Ionisation energy and band gap of films with (001) faces from calculation

Below are 9 films with (001) faces. Their ionisation energy and band gap come from PBE calculations carried out in VASP 6.6.1. A relaxation with PBEsol preceded these calculations and fixed the structures.

```
crystal       crystal structure             film  ionisation energy (eV)  band gap (eV)
ZrSiO4(001)              I4_1/a            5.2 Å                     7.4          4.224
LaNbO4(001)              I4_1/a           11.5 Å                     6.9          3.913
ZrHfO4(001)              P2_1/c            8.0 Å                     6.3          3.390
SiO2(001)              P4_12_12            5.2 Å                     7.9          3.275
TiO2(001)                  C2/m            6.3 Å                     6.9          2.548
Mg2ZnO3(001)             I4/mmm            6.3 Å                     4.5          2.117
Ge(001)                 diamond  7.1 Å, H-capped                     4.9          1.508
RbAuTe(001)                Pmma           14.4 Å                     3.5          1.000
PbS(001)              rock salt           17.7 Å                     4.3          0.995
```

The band gap ranges from 0.995 eV for PbS(001) to 4.224 eV for ZrSiO4(001). The ionisation energy and the band gap tend to rise together: a higher ionisation energy usually means a larger band gap. The tendency does not hold for SiO2(001) and LaNbO4(001). Although SiO2(001) has the higher ionisation energy, 7.9 eV compared with 6.9 eV, its band gap of 3.275 eV is smaller than the 3.913 eV of LaNbO4(001). A mean band gap of 3.244 eV holds for the 6 crystals that contain oxygen, against 1.168 eV for the rest.